Sheets that contain tellurium: layer spacing and density of states near the Fermi level

For 16 sheets that contain tellurium, the table gives the layer spacing and density of states near the Fermi level, as calculated with rev-vdW-DF2 in Quantum ESPRESSO.

| crystal | form | layer spacing (Å) | DOS within 0.2 eV of the Fermi level (states/eV per atom) |
|---|---|---|---|
| CoTe2 | 2 layers | 5.60 | 0.609 |
| PdPtTeS | 2 layers | 6.29 | 0.557 |
| TaWTe2S2 | 2 layers | 6.45 | 0.693 |
| HfTeSe | 3 layers | 6.50 | 0.222 |
| TiTe2 | 2 layers | 6.61 | 0.467 |
| HfTe2 | 3 layers | 6.73 | 0.269 |
| TiMoTe4 | 2 layers | 6.93 | 0.677 |
| SnTeS | parallel, Te over S | 7.08 | 0.451 |
| CuTe | 2 layers | 7.13 | 0.366 |
| PtTe | parallel, Te over Pt | 7.21 | 0.569 |
| GePbTeC | 2 layers | 9.11 | 0.245 |
| Ti2PTe2 | 2 layers | 9.60 | 0.466 |
| CdSiTe2Se | 2 layers | 10.27 | 0.394 |
| Ta2Te | 2 layers | 10.95 | 0.727 |
| TiPbTe3 | 2 layers | 10.98 | 0.565 |
| In2GeTe4 | 2 layers | 13.32 | 0.278 |

Layer spacing and density of states near the Fermi level appear unrelated in these data. The layer spacing of TaWTe2S2, 6.45 Å, is close to that of HfTeSe, 6.50 Å. Their densities of states near the Fermi level, 0.693 states/eV per atom and 0.222 states/eV per atom, are not.